### Table of maximum atomic spin moment and maximum gap near the Fermi level: point defects in crystals that contain oxygen

For 8 point defects in crystals that contain oxygen, maximum atomic spin moment and maximum gap near the Fermi level were calculated with TASK, using GPAW. The table gives the results. Structures come from an earlier relaxation with PBE.

| crystal | crystal structure | defect | max. spin moment of an atom (μB) | max. gap near the Fermi level (eV) |
|---|---|---|---|---|
| HfGeO4 | I4_1/a | V-doped, cell of 24 atoms | 1.2 | 0.98 |
| CaRh2O4 | spinel | 12.5% F | 0.8 | 1.01 |
| ZrO2 | P4_2/nmc | 25% N | 0.3 | 1.04 |
| BaTiO3 | R3m | 16.7% N | 0.4 | 1.21 |
| BaZrO3 | Cmmm | 16.7% N, +0.8% biaxial strain in the (110) plane | 0.3 | 2.46 |
| MgZnO2 | Cm | 25% Li, −2% biaxial strain in the (10-10) plane | 0.2 | 3.55 |
| ZnGeO3 | R-3 | 25% Ga | 0.1 | 3.57 |
| Hf3GeO8 | P-43m | F interstitial, cell of 25 atoms | 0.1 | 5.56 |

Maximum atomic spin moment and maximum gap near the Fermi level tend to move in opposite directions. A larger maximum atomic spin moment usually comes with a smaller maximum gap near the Fermi level. Against the trend, BaTiO3 with 16.7% N has a larger maximum atomic spin moment than ZrO2 with 25% N, 0.4 μB against 0.3 μB, and a maximum gap near the Fermi level that is larger, 1.21 eV against 1.04 eV.